The following table presents calculated values of the density of states near the Fermi level and formation energy for 10 crystals that contain tungsten. The calculations were performed in VASP with PBEsol. Unlike the other columns, the mean atomic mass is not calculated but is determined by the formula alone.

```
crystal,structure,mean atomic mass (u),DOS within 0.2 eV of the Fermi level (states/eV per atom),formation energy (eV/atom)
CuW2,fluorite,143.7,0.856,1.12
CoWGe,P-62m,105.1,1.119,-0.01
InWAs3,R-3c,104.7,0.496,0.21
Ta2W2CN3,P3m1,98.0,0.251,-0.76
TaWCN,R3m,97.7,0.317,-0.44
TaWCN,P4/mmm,97.7,0.511,-0.35
Ta2WC3,P-3m1,97.0,0.368,-0.38
W2MoSi3Ge3,Cm,85.1,0.151,-0.28
KAgWCl6,F-43m,60.4,0.784,-0.89
WGeO4,P4/mmm,53.4,0.540,-1.57
```

On the whole, the formation energy is higher where the mean atomic mass is higher. The tendency does not hold for Ta2W2CN3 and W2MoSi3Ge3. The mean atomic mass is 98.0 u for Ta2W2CN3 and 85.1 u for W2MoSi3Ge3, but the formation energy of Ta2W2CN3, -0.76 eV/atom, is lower than the -0.28 eV/atom of W2MoSi3Ge3. The highest formation energy in the table belongs to CuW2, at 1.12 eV/atom, while the lowest is that of WGeO4, at -1.57 eV/atom.